## Band gap and electron affinity of films with (010) faces

Here we have calculated the band gap and electron affinity for 6 films with (010) faces, using optB88-vdW as the method and CP2K as the program, and collected the results in a table. The geometry of each crystal was taken from a previous relaxation, which used PBE as its method.

| crystal | crystal structure | film | band gap (eV) | electron affinity (eV) |
|---|---|---|---|---|
| BaI2(010) | Pnma | 8.2 Å | 3.51 | 3.0 |
| Pb6SeS5(010) | C2/m | 19.2 Å | 0.24 | 4.2 |
| Sc5InN6(010) | C2/m | 14.5 Å | 0.56 | 3.4 |
| Sc4AlInN6(010) | Pmmn | 14.2 Å | 0.53 | 3.1 |
| Ta2O5(010) | Cmmm | 13.1 Å | 0.97 | 4.9 |
| InCuSeS(010) | Cc | 8.1 Å | 0.64 | 4.6 |

Of all the crystals listed, BaI2(010) has the largest band gap (3.51 eV) and Pb6SeS5(010) the smallest (0.24 eV). For these crystals, the band gap varies without any clear link to the electron affinity.